The table lists 6 crystals of three elements with their minimum direct gaps, calculated with mTASK in VASP 6.6.1. Prior to these calculations, all structures had been relaxed with r2SCAN+rVV10. The mean atomic mass is not a calculated result. It follows from the formula.

| crystal | mean atomic mass (u) | minimum direct gap (eV) |
|---|---|---|
| B2PN (Amm2) | 17 | 1.69 |
| Al2PN (Amm2) | 25 | 1.18 |
| Ga2PN (Amm2) | 46 | 0.66 |
| Ge2TeSe (Pmn2_1) | 88 | 1.26 |
| Sn2TeSe (Pmn2_1) | 111 | 1.43 |
| Pb2TeSe (Pmn2_1) | 155 | 1.48 |

The minimum direct gap of B2PN, 1.69 eV, is the largest minimum direct gap in the table. At the other end stands Ga2PN with 0.66 eV. The mean atomic mass is of no clear help in judging the minimum direct gap for these crystals. In the series Ge2TeSe 1.26 eV, Sn2TeSe 1.43 eV, Pb2TeSe 1.48 eV, one element is replaced by the next one down its group, and the minimum direct gap rises at each step.